For 10 crystals that contain tin, the isotopically pure lattice thermal conductivity at 300 K, minimum optical phonon frequency and maximum zone-centre phonon frequency without LO shift were calculated with the unnamed code at the PBEsol level and are given in the table.

| crystal | structure | lattice thermal conductivity at 300 K, single isotopes (W/(m K)) | min. optical phonon at Γ (cm⁻¹) | max. phonon at Γ, no LO shift (cm⁻¹) |
|---|---|---|---|---|
| Si7Sn | Amm2 | 41 | 56.64 | 486 |
| Ge3SnO8 | Pmmm | 23 | 105.82 | 836 |
| SnS2 | Fd-3m | 6 | 57.52 | 315 |
| HfSn3O8 | C2/m | 23 | 89.92 | 745 |
| SiSn3O8 | Cmmm | 24 | 119.29 | 781 |
| GeSn3O8 | Pmmm | 19 | 84.54 | 792 |
| Mg2SnO4 | Pbam | 9 | 110.26 | 675 |
| GeSn3O8 | Cmmm | 26 | 108.77 | 755 |
| Si3SnO8 | Cmmm | 24 | 175.64 | 892 |
| Si3Ge4Sn | R3m | 32 | 44.53 | 392 |

The maximum zone-centre phonon frequency without LO shift ranges from 315 cm⁻¹ for SnS2 to 892 cm⁻¹ for Si3SnO8. The maximum zone-centre phonon frequency without LO shift and the minimum optical phonon frequency tend to increase together: crystals with a higher maximum zone-centre phonon frequency without LO shift mostly have a higher minimum optical phonon frequency. The trend is broken by GeSn3O8 (Pmmm) and Mg2SnO4. With 792 cm⁻¹, GeSn3O8 (Pmmm) has a higher maximum zone-centre phonon frequency without LO shift than Mg2SnO4 with 675 cm⁻¹, but the minimum optical phonon frequency of GeSn3O8 (Pmmm) (84.54 cm⁻¹) is lower than that of Mg2SnO4 (110.26 cm⁻¹). Separating the 7 crystals that contain oxygen from the others gives mean maximum zone-centre phonon frequencies without LO shift of 782 cm⁻¹ and 398 cm⁻¹, respectively.